Point defects in crystals that contain hafnium: maximum shift of a host atom and outward shift of the neighbours

The table lists the maximum shift of a host atom and outward shift of the neighbours of 11 point defects in crystals that contain hafnium, calculated with PBEsol in VASP 6.6.1.

| crystal | crystal structure | defect | max. shift of a host atom (Å) | mean outward shift of neighbours (Å) |
|---|---|---|---|---|
| Hf3GeO8 | P-4m2 | Hf vacancy (site 2 of 2), cell of 23 atoms | 1.10 | -0.071 |
| HfTiO4 | I-4m2 | Ti vacancy, cell of 29 atoms | 0.83 | 0.175 |
| HfGeO4 | Cmmm | Ge vacancy, cell of 23 atoms | 0.63 | 0.277 |
| Ba3HfPb2O9 | P4/mmm | O vacancy (site 4 of 4), cell of 29 atoms | 0.61 | 0.145 |
| HfTi4Pb5O15 | Cm | Ti-on-Pb antisite (site 2 of 5), cell of 25 atoms | 0.56 | -0.101 |
| Sr2HfTiO6 | I4/m | Sr vacancy, cell of 29 atoms | 0.33 | 0.063 |
| HfTiSi4 | F222 | Si vacancy (14-fold site), cell of 35 atoms | 0.28 | -0.028 |
| Ba2SrHf3O9 | Cmmm | O vacancy (site 3 of 4), cell of 29 atoms | 0.25 | -0.022 |
| ZrHfCN | P3m1 | C vacancy, cell of 35 atoms | 0.16 | 0.080 |
| Zr2Hf2CN3 | R-3m | Hf vacancy, cell of 31 atoms | 0.11 | 0.108 |
| Zr2Hf2N3 | R3m | N vacancy (next to 3 Hf and 3 Zr), cell of 27 atoms | 0.08 | 0.031 |

The outward shift of the neighbours is largest for the Ge vacancy in HfGeO4 and smallest for the Ti-on-Pb antisite in HfTi4Pb5O15, at 0.277 Å and -0.101 Å. Across these crystals, outward shift of the neighbours and maximum shift of a host atom vary without a clear connection.